## Formation energy, effective electron mass, mean nearest-neighbour distance and density in crystals that contain magnesium, calculated values

The table lists 16 crystals that contain magnesium. For each crystal it gives the formation energy, effective electron mass, mean nearest-neighbour distance and density. All values were calculated with PBE in VASP.

| crystal | formation energy (eV/atom) | electron mass (mₑ) | mean nearest-neighbour distance (Å) | density (g/cm³) |
|---|---|---|---|---|
| MgZnMo2O8 (P2) | −2.064 | 1.398 | 1.869 | 5.02 |
| Mg2ZrSiO6 (R3) | −2.872 | 0.965 | 1.895 | 4.28 |
| MgGeO2 (Pm) | −1.787 | 0.709 | 1.957 | 3.49 |
| MgSn2PbO6 (R3) | −1.709 | 0.681 | 2.130 | 7.00 |
| MgCdSn2O4 (Pm) | −1.452 | 0.490 | 2.099 | 5.22 |
| MgSc2N2F2 (F-43m) | −2.222 | 0.472 | 2.060 | 3.17 |
| BaMgMnO3 (Imm2) | −2.227 | 0.431 | 2.183 | 5.29 |
| Mg3In2SiO8 (Cm) | −2.284 | 0.304 | 1.923 | 4.64 |
| MgS (P6_3mc) | −1.420 | 0.261 | 2.463 | 2.03 |
| MgCdPCl (Pmm2) | −0.735 | 0.247 | 2.496 | 3.10 |
| Mg4ZnCd3Se3S5 (Cm) | −1.003 | 0.182 | 2.483 | 3.71 |
| MgZn2CdO4 (Cm) | −1.609 | 0.161 | 2.021 | 5.13 |
| Mg3ZnHg2S6 (P3m1) | −0.865 | 0.158 | 2.464 | 4.25 |
| MgZn3Cd2O6 (Cm) | −1.477 | 0.133 | 2.030 | 5.44 |
| MgZn6Se7 (R3m) | −0.780 | 0.101 | 2.489 | 4.78 |
| MgZnCdHgSe4 (Pm) | −0.683 | 0.071 | 2.565 | 5.40 |

The highest density belongs to MgSn2PbO6, with 7.00 g/cm³. The lowest belongs to MgS, with 2.03 g/cm³. There is no clear trend of the density with the effective electron mass in this table. The mean density is 3.33 g/cm³ for the 3 crystals that contain sulfur. It is 4.77 g/cm³ for the others.